The table below gives the minimum direct gap, mean nearest-neighbour distance and electron affinity of 7 films that contain zinc, calculated with PBE+D3(BJ) in SIESTA 5.4.2.

```
crystal	crystal structure	film	minimum direct gap (eV)	mean nearest-neighbour distance (Å)	electron affinity (eV)
ZnCdTe2(11-20)	R3m	4.5 Å	2.4	2.67	2.96
ZnSe(10-10)	wurtzite	6.9 Å	2.1	2.42	3.64
ZnHgSeS(11-20)	P3m1	8.3 Å	1.6	2.42	4.33
Zn2Cd2TeS3(11-20)	–	8 Å, Te at the surface	2.4	2.41	3.38
CdZnS2(11-20)	R3m	8.0 Å	2.2	2.37	3.94
MgZnO2(10-10)	R-3m	3.5 Å	1.5	2.01	3.59
ZnCdO2(11-20)	R3m	8.4 Å	0.9	2.00	4.62
```

- Crystals with a larger minimum direct gap tend to have a smaller electron affinity.
- The tendency does not hold for CdZnS2(11-20) and MgZnO2(10-10). Here the crystal with the larger minimum direct gap, CdZnS2(11-20) (2.2 eV against 1.5 eV), has the larger electron affinity (3.94 eV against 3.59 eV).
- The values of electron affinity span the interval between ZnCdTe2(11-20), with 2.96 eV, and ZnCdO2(11-20), with 4.62 eV.